**Calculated minimum direct gap, mean nearest-neighbour distance, electron affinity and ionisation energy for films that contain oxygen**

For 10 films that contain oxygen, the table gives the minimum direct gap, mean nearest-neighbour distance, electron affinity and ionisation energy as calculated with r2SCAN+rVV10 using the unnamed code.

```
crystal          crystal structure    film  minimum direct gap (eV)  mean nearest-neighbour distance (Å)  electron affinity (eV)  ionisation energy (eV)
Ba3Sc2O6(101)               I4/mmm   4.0 Å                     3.35                                2.165                   1.246                     4.4
KLaTiO4(100)                P4/nmm   7.6 Å                     3.43                                2.089                   1.410                     4.8
Sr3SiO(100)                   Pnma  14.1 Å                     0.19                                2.637                   1.720                     1.9
LiNbO3(0001)                   R-3   4.7 Å                     4.55                                1.894                   2.365                     6.9
ScIn2Cu3O6(010)               C2/m   4.9 Å                     0.95                                1.872                   3.669                     4.6
MoPbO4(001)                 I4_1/a   6.0 Å                     3.57                                1.886                   3.938                     7.3
HfO2(110)                 P4_2/mnm  10.4 Å                     3.41                                2.014                   3.975                     7.2
BiVO4(100)                  P4/nbm   5.6 Å                     2.82                                1.799                   5.008                     7.8
SiGeO4(110)                 I4_1md   8.6 Å                     3.85                                1.759                   5.031                     8.9
PbO2(010)                     Pbcn  14.8 Å                     0.51                                2.115                   7.231                     7.6
```

Sr3SiO(100) has the largest mean nearest-neighbour distance in the table (2.637 Å). The smallest belongs to SiGeO4(110) (1.759 Å). In most cases, a crystal with a larger mean nearest-neighbour distance has a lower ionisation energy. PbO2(010) has a larger mean nearest-neighbour distance than ScIn2Cu3O6(010) (2.115 Å against 1.872 Å). Its ionisation energy, at 7.6 eV, is nevertheless higher than the 4.6 eV of ScIn2Cu3O6(010).